We use VASP 6.6.1 with LDA+SOC to calculate the mean nearest-neighbour distance and density of 7 crystals that contain phosphorus. The table shows the results. The formula of each crystal fixes its mean atomic mass, so this column is not a result of the calculations.

```
crystal	structure	mean atomic mass (u)	mean nearest-neighbour distance (Å)	density (g/cm³)
BP	zinc blende	20.9	1.948	3.049
MgSnP2	R3m	51.2	2.473	3.481
GaP	zinc blende	50.3	2.337	4.257
Ca3AsP	Pm-3m	45.2	2.866	2.533
AlP	zinc blende	29.0	2.357	2.387
Al4SbAsP2	Pmm2	45.8	2.421	3.358
InP	zinc blende	72.9	2.525	4.884
```

- Most crystals follow one pattern here: the higher the mean atomic mass, the higher the density.
- MgSnP2 does not follow this trend. Its mean atomic mass is higher than that of GaP (51.2 u against 50.3 u), but its density is lower (3.481 g/cm³ against 4.257 g/cm³).
- In MgSnP2 the atoms are heavier than in GaP, but they also have more room, at 24.4 Å³ per atom against 19.6 Å³. Density is mean atomic mass divided by volume per atom, so the larger volume makes MgSnP2 the less dense of the two.
- The density ranges from 2.387 g/cm³ for AlP up to 4.884 g/cm³ for InP.
- The series BP 3.049 g/cm³, AlP 2.387 g/cm³, GaP 4.257 g/cm³, InP 4.884 g/cm³ replaces one element by the next one down its group, yet the density does not change in one direction throughout.